# Elastic constant C11 and bulk modulus for a set of crystals of two elements

This table contains elastic constant C11 and bulk modulus of 10 crystals of two elements. The values come from PET-OMat-S calculations run in UPET 0.3.1.

```
crystal,structure,C11 (GPa),bulk modulus (GPa)
Rb2S,antifluorite,29.11,15.57
Mg3Hg,Cu3Au type,50.33,42.07
MnSe,wurtzite,67.36,46.93
PdSe2,Pa-3,87.53,77.06
TaSe4,P4/mcc,90.83,48.22
CuAg3,I4/mmm,103.18,95.50
Fe3Ge,Fm-3m,203.21,162.60
CdPt7,Fm-3m,257.86,216.64
Co9Cu5,P3m1,287.15,169.30
InMo7,Im-3m,294.65,215.75
```

Bulk modulus and elastic constant C11 tend to move together here. Crystals with a higher bulk modulus mostly show a higher elastic constant C11. PdSe2 and TaSe4 do not follow this tendency. PdSe2 has the higher bulk modulus (77.06 GPa against 48.22 GPa), but its elastic constant C11 is lower (87.53 GPa against 90.83 GPa). The bulk modulus ranges from 15.57 GPa for Rb2S to 216.64 GPa for CdPt7.